The table below lists bulk modulus and Debye temperature for 17 crystals of four elements. These are calculated values, obtained with PBEsol using the unnamed plane-wave code.

```
crystal      structure  bulk modulus (GPa)  elastic Debye temperature (K)
HfTaNbRu3         P4mm              240.68                          328.2
SiSn2PbO8         Cmmm              193.00                          519.9
Ba2Ti3PbO9       P-3m1              183.51                          569.5
AlGa3In2N6          P1              171.85                          541.6
Mg2SiGeN4         P2_1              165.96                          732.0
Al3BAs2P2         Fmm2               92.36                          498.6
SrTiNiAs2        I-4m2               72.11                          288.1
Zn3Cd2SeS4       I-4m2               68.70                          268.7
AlGa2In3As6       P3m1               60.99                          273.8
GaIn4Sb2P3        Imm2               57.17                          253.1
Ga3InSb2As2       P3m1               55.64                          260.1
Mg2Zn3TeSe4        R3m               52.77                          228.1
In3SbAsP          P3m1               52.76                          229.4
Mg2ZnCdSe4       I-42m               52.37                          226.6
FeCu3Se2S2        Cmm2               39.87                          247.7
NaLiAl2Se4      C222_1               26.88                          186.8
Cs2AgAuO2         Fmmm               25.44                          137.0
```

The highest bulk modulus in the table belongs to HfTaNbRu3 (240.68 GPa), and the lowest to Cs2AgAuO2 (25.44 GPa). If you compare Debye temperatures and bulk moduli, the crystals with the higher Debye temperatures mostly also have the higher bulk moduli.

An example that does not fit is Mg2SiGeN4 against HfTaNbRu3: 732.0 K against 328.2 K in Debye temperature, but 165.96 GPa against 240.68 GPa in bulk modulus, so the bulk modulus of Mg2SiGeN4 is lower. If you take only the 5 crystals that contain selenium, their mean bulk modulus is 48.12 GPa. For the others it is 114.29 GPa.